Bulk modulus and elastic constant C44 across crystals of space group Fd-3m

Here we have 9 crystals of space group Fd-3m. For each one, the bulk modulus and elastic constant C44 were calculated with PBE in the unnamed code.

| crystal | bulk modulus (GPa) | C44 (GPa) |
|---|---|---|
| Ti2C | 140.6 | 115.31 |
| Ni | 170.2 | 87.94 |
| MnO2 | 105.2 | 85.93 |
| CsSe2O6 | 109.1 | 77.61 |
| Ge2C | 59.9 | 28.70 |
| MnS2 | 43.0 | 25.20 |
| MnSe2 | 32.7 | 17.81 |
| MnTe2 | 25.1 | 13.78 |
| Ge3P4 | 74.2 | 13.59 |

Put the bulk modulus next to the elastic constant C44. Where the bulk modulus is higher, the elastic constant C44 is mostly higher as well. Ge3P4 and MnS2 break the pattern. The bulk modulus of Ge3P4 is higher: 74.2 GPa against 43.0 GPa. But its elastic constant C44 is lower: 13.59 GPa against 25.20 GPa. Now split the table. 4 crystals contain manganese. Their mean bulk modulus is 51.5 GPa. The others average 110.8 GPa. Ni has the highest bulk modulus here, 170.2 GPa. MnTe2 has the lowest, 25.1 GPa.